## The calculated substitution energy and distance to the site's neighbours of a set of platinum-doped crystals

For each of 16 platinum-doped crystals, the table gives the substitution energy and distance to the site's neighbours, computed with PET-OMat-S using the UPET code.

```
crystal,crystal structure,defect,substitution energy (eV),mean distance to neighbours (Å)
CaIr2,cubic Laves,"Pt-doped, cell of 24 atoms",-0.744,2.7227
Ti3Ir,Pm-3n,"Pt-doped, cell of 32 atoms",-0.261,2.8215
Fe7Co,Im-3m,"Pt-doped, cell of 32 atoms",-0.211,2.5491
Fe2Ni,I4/mmm,"Pt-doped, −2% biaxial strain in the (001) plane, cell of 27 atoms",-0.208,2.5617
Au,fcc,"Pt-doped, cell of 27 atoms",-0.043,2.9198
CuAu4,R-3m,"Pt-doped, cell of 35 atoms",-0.024,2.9121
LiFeP,P4/nmm,"Pt-doped, cell of 24 atoms",0.084,2.3635
BaPd2As2,I4/mmm,"Pt-doped, cell of 25 atoms",0.136,2.5609
Rh3Si2,P-3m1,"Pt-doped, cell of 30 atoms",0.304,2.7014
NiS2,Pa-3,"Pt-doped, cell of 24 atoms",0.383,2.4414
RuGe,CsCl type,"Pt-doped, cell of 32 atoms",0.491,2.6991
CuSbS2,Pnma,"Pt-doped, cell of 32 atoms",0.857,2.4987
Cu2ZnSnSe4,I-4,"Pt-doped, cell of 40 atoms",1.549,2.4595
RhBO3,R-3c,"Pt-doped, cell of 40 atoms",1.578,2.0609
Cu2ZnSnS4,I-4,"Pt-doped, cell of 32 atoms",2.067,2.3704
Na2Cd3S4,P-43m,"Pt-doped, cell of 36 atoms",3.635,2.4458
```

A higher substitution energy tends to go with a smaller distance to the site's neighbours in this table. The trend is not without exceptions. The substitution energy of Pt-doped CuSbS2 is higher than that of Pt-doped LiFeP, 0.857 eV compared with 0.084 eV, but the distance to the site's neighbours of Pt-doped CuSbS2 is larger: 2.4987 Å against 2.3635 Å. Another pair that goes against the trend is Pt-doped Rh3Si2 and Pt-doped Fe7Co. Although Pt-doped Rh3Si2 has a higher substitution energy (0.304 eV, against -0.211 eV for Pt-doped Fe7Co), its distance to the site's neighbours is larger: 2.7014 Å as opposed to 2.5491 Å. Among the 4 crystals that contain sulfur, the mean substitution energy comes to 1.736 eV, whereas the other crystals average 0.221 eV. No crystal in the table has a substitution energy above that of Pt-doped Na2Cd3S4, which comes to 3.635 eV, and none falls below that of Pt-doped CaIr2, at -0.744 eV.

The defects are taken to be neutral, and the energies count atoms as exchanged with the elements in their pure form.